The following table reports the band gap and volume per atom of 12 crystals that contain zinc. All values were computed at the RPBE level with SIESTA.

| crystal | structure | band gap (eV) | volume per atom (Å³) |
|---|---|---|---|
| Zn2SiO4 | spinel | 2.37 | 10.273 |
| MgZn3O4 | Pm-3m | 1.15 | 10.356 |
| MgZn3GeO6 | R3m | 0.32 | 12.003 |
| Zn2Cu | cubic Laves | 0.00 | 14.489 |
| ZnN2 | I4/mmm | 0.00 | 21.185 |
| Cu2ZnSnS4 | I-42m | 0.00 | 21.721 |
| CdZnS2 | P-4m2 | 1.55 | 24.191 |
| ZnSe | zinc blende | 1.38 | 24.515 |
| Zn2Cd2SeS3 | Pm | 1.14 | 24.564 |
| La2ZnAgSb4 | P-4m2 | 0.00 | 27.900 |
| Y6ZnAg | P-6m2 | 0.00 | 28.249 |
| ZnTe | zinc blende | 1.28 | 30.541 |

We find no systematic dependence of the volume per atom on the band gap among these crystals. A similar band gap does not imply a similar volume per atom, as MgZn3O4 (1.15 eV, 10.356 Å³) and Zn2Cd2SeS3 (1.14 eV, 24.564 Å³) show.